Computed maximum shift of a host atom, defect formation energy, outward shift of the neighbours and density of states near the Fermi level of selected point defects in crystals that contain silicon

The maximum shift of a host atom, defect formation energy, outward shift of the neighbours and density of states near the Fermi level in this table were calculated for 18 point defects in crystals that contain silicon with PBEsol. The calculations were run in the unnamed code.

```
crystal     crystal structure                                                                        defect  max. shift of a host atom (Å)  defect formation energy (eV)  mean outward shift of neighbours (Å)  DOS within 0.4 eV of the Fermi level (states/eV per atom)
HfPtSi2                Pmn2_1             Pt-on-Si antisite (next to 4 Hf, 3 Pt and 3 Si), cell of 32 atoms                          0.215                         -0.91                                   0.0                                                      0.363
Zr2V2SiGe                P4mm                                                  Ge vacancy, cell of 23 atoms                          0.038                          4.34                                   0.0                                                      0.722
CoNiSi2                Pmc2_1                    Si vacancy (next to 4 Co, 2 Ni and 2 Si), cell of 31 atoms                          0.111                          3.43                                   0.0                                                      0.437
PdPt5Si5Ge               P4mm                                    Pt vacancy (site 5 of 5), cell of 47 atoms                          0.212                          2.24                                   0.0                                                      0.208
CeCo2Si2               I4/mmm                                           Co-on-Ce antisite, cell of 25 atoms                          0.055                          3.63                                   0.0                                                      1.191
ZrTiCoSi2               I-4m2                                           Si-on-Ti antisite, cell of 25 atoms                          0.088                          0.78                                  -0.1                                                      0.795
Zr2HfTiSi4                 Pm                                                  Ti vacancy, cell of 31 atoms                          0.078                          3.55                                   0.0                                                      0.399
Pt4Si3Ge                   Pm                             Si-on-Pt antisite (site 4 of 4), cell of 32 atoms                          0.207                          2.82                                   0.0                                                      0.295
Si2Ge3Sn                 P3m1                             Sn-on-Si antisite (site 2 of 2), cell of 24 atoms                          0.174                          0.08                                   0.2                                                      0.091
Ni4SiGe                Pmn2_1                                           Ge-on-Si antisite, cell of 24 atoms                          0.062                          0.76                                   0.0                                                      0.441
Ti2SiGe                  P2/m         Si vacancy, +1.5% biaxial strain in the (001) plane, cell of 23 atoms                          0.055                          2.33                                   0.0                                                      0.728
Ni3PtSi4                   Pm                             Si-on-Ni antisite (site 3 of 3), cell of 32 atoms                          0.147                          2.83                                   0.0                                                      0.319
WSiGe                    Amm2               W-on-Ge antisite (next to 2 Ge, 3 Si and 5 W), cell of 24 atoms                          0.060                          2.60                                   0.0                                                      0.311
SiGeSn2                  P3m1                                    Sn vacancy (site 3 of 4), cell of 31 atoms                          0.691                          2.49                                  -0.5                                                      0.286
Ba2SrSi6                  P-1                                                  Sr vacancy, cell of 35 atoms                          0.084                          2.78                                   0.0                                                      0.363
ThTc2Si2               I4/mmm  Si-on-Tc antisite, +1.6% biaxial strain in the (001) plane, cell of 25 atoms                          0.116                          0.59                                   0.1                                                      0.763
Si9GeSn4                  R3m                                    Sn vacancy (site 2 of 4), cell of 41 atoms                          0.596                         -0.30                                  -0.5                                                      0.183
TiSiGe                   P2/c                                           Ti-on-Si antisite, cell of 24 atoms                          0.141                          0.85                                   0.0                                                      0.480
```

Where the density of states near the Fermi level is higher, the maximum shift of a host atom is mostly smaller. Not every pair follows the pattern. For the Ti-on-Si antisite in TiSiGe and the W-on-Ge antisite in WSiGe, the densities of states near the Fermi level are 0.480 states/eV per atom and 0.311 states/eV per atom, so the Ti-on-Si antisite in TiSiGe has the higher density of states near the Fermi level, yet the maximum shifts of a host atom are 0.141 Å and 0.060 Å, and the maximum shift of a host atom of the Ti-on-Si antisite in TiSiGe is the larger one. For the 3 crystals in the table that contain cobalt, the mean density of states near the Fermi level comes to 0.808 states/eV per atom. The remaining crystals have a mean of 0.397 states/eV per atom.